### Crystals of space group P-42_1m that contain oxygen, calculated band gaps

The following table contains calculated band gaps for 15 crystals of space group P-42_1m that contain oxygen. The calculations used r2SCAN as implemented in GPAW. Unlike the other columns, the mean atomic mass is obtained directly from the formula and not from the calculations.

```
crystal     band gap (eV)  mean atomic mass (u)
TiRuO4              0.000                 35.49
Sr2MgSn2O7          2.924                 45.75
TaWO4               0.000                 71.46
TiGeO4              1.958                 30.75
GeSnO4              1.750                 42.56
VSnO4               0.779                 38.94
NbVO4               0.233                 34.64
NbWO4               0.000                 56.79
Sr2CdSi2O7          4.032                 37.98
WO3                 1.538                 57.96
Sr2MgGe2O7          4.378                 38.07
SnSiO4              2.913                 35.13
IrRuO4              0.000                 59.55
Sr2MgPb2O7          1.828                 60.49
HfSnO4              3.384                 60.20
```

For these crystals, the band gap and the mean atomic mass appear unrelated. Moving one element down its group gives the series Sr2MgGe2O7 4.378 eV, Sr2MgSn2O7 2.924 eV, Sr2MgPb2O7 1.828 eV, along which the band gap falls throughout. For the 4 crystals that contain strontium, the band gap averages 3.291 eV. The remaining crystals average 1.141 eV.